**Crystals of space group P3m1: mean nearest-neighbour distance and density**

Calculated values (PBEsol, VASP 6.6.1) of the mean nearest-neighbour distance and density are tabulated for 6 crystals of space group P3m1. Mean atomic masses are taken from the formulas, not from the calculations.

```
crystal     mean atomic mass (u)  mean nearest-neighbour distance (Å)  density (g/cm³)
AlSiP                         29                               2.3344              2.3
LuZnCuAs2                     91                               2.5221              8.2
Ti2TaSi3C6                    36                               1.9465              5.1
Si5Pb3C4                      68                               2.0669              6.6
GaAgTeS                       84                               2.6729              6.8
Al2Ga4As5P                    62                               2.4268              4.6
```

The largest mean nearest-neighbour distance in the table is found for GaAgTeS (2.6729 Å), the smallest for Ti2TaSi3C6 (1.9465 Å). Where the mean atomic mass is higher, the mean nearest-neighbour distance is mostly larger too. Against the tendency, the mean nearest-neighbour distance of LuZnCuAs2 is smaller than that of GaAgTeS (2.5221 Å against 2.6729 Å), although LuZnCuAs2 has the higher mean atomic mass (91 u against 84 u).